**Formation energy, degree of spin polarisation near the Fermi level and density of states near the Fermi level across crystals of space group R32**

This table covers 8 crystals of space group R32. Their formation energy, degree of spin polarisation near the Fermi level and density of states near the Fermi level were calculated in GPAW at the PBE level. No calculation is needed for the mean atomic mass, which the formula fixes.

| crystal | mean atomic mass (u) | formation energy (eV/atom) | degree of spin polarisation (%) | DOS within 0.2 eV of the Fermi level (states/eV per atom) |
|---|---|---|---|---|
| CaRu2SnO6 | 45.7 | -1.35 | 39.5 | 0.60 |
| LaCo2BO6 | 36.4 | -1.58 | 68.2 | 0.77 |
| CaHfRu2O6 | 51.7 | -1.83 | 65.8 | 0.50 |
| CaTiRu2O6 | 38.6 | -1.69 | 43.1 | 0.60 |
| CaZrRu2O6 | 42.9 | -1.85 | 64.8 | 0.52 |
| VCrO3 | 30.2 | -2.04 | 99.7 | 0.64 |
| LaNi2BO6 | 36.3 | -1.48 | 49.5 | 0.60 |
| Fe4S3O3 | 36.8 | -0.62 | 2.4 | 0.83 |

The highest degree of spin polarisation near the Fermi level in the table belongs to VCrO3 (99.7 %), the lowest to Fe4S3O3 (2.4 %). Across the table, formation energy and degree of spin polarisation near the Fermi level mostly move in opposite directions, a higher formation energy usually meaning a lower degree of spin polarisation near the Fermi level. Despite a formation energy of -1.58 eV/atom, higher than the -1.85 eV/atom of CaZrRu2O6, LaCo2BO6 has a degree of spin polarisation near the Fermi level of 68.2 %, which is higher than the 64.8 % of CaZrRu2O6. The series CaTiRu2O6 43.1 %, CaZrRu2O6 64.8 %, CaHfRu2O6 65.8 % shows the degree of spin polarisation near the Fermi level going up at each step down the group.